For 6 sheets that contain oxygen, the layer spacing, work function, energy above the bulk and density of states near the Fermi level were calculated with PBE+D3(BJ) using GPAW 26.7.0 and are given below.

```
crystal      form  layer spacing (Å)  work function (eV)  energy above the bulk (J/m²)  DOS within 0.2 eV of the Fermi level (states/eV per atom)
FeCoO4   2 layers               4.60                 7.5                         0.299                                                       0.59
MnCo2O6  2 layers               4.52                 7.7                         0.324                                                       0.75
CoO2     3 layers               4.44                 7.6                         0.341                                                       0.77
TiBrO    2 layers               8.00                 4.8                         0.370                                                       0.52
TaNbO4   2 layers               4.93                 6.9                         0.476                                                       0.52
NbWO4    2 layers               4.96                 7.2                         0.503                                                       0.34
```

With 0.77 states/eV per atom, the density of states near the Fermi level of CoO2 is the highest in the table. That of NbWO4, 0.34 states/eV per atom, is the lowest. A larger layer spacing is in general accompanied by a lower density of states near the Fermi level. The tendency is not followed by TiBrO and NbWO4. Although the layer spacing of TiBrO is larger (8.00 Å against 4.96 Å), its density of states near the Fermi level is higher than that of NbWO4 (0.52 states/eV per atom against 0.34 states/eV per atom). The 3 crystals that contain cobalt have a mean density of states near the Fermi level of 0.70 states/eV per atom, against 0.46 states/eV per atom for the remaining ones.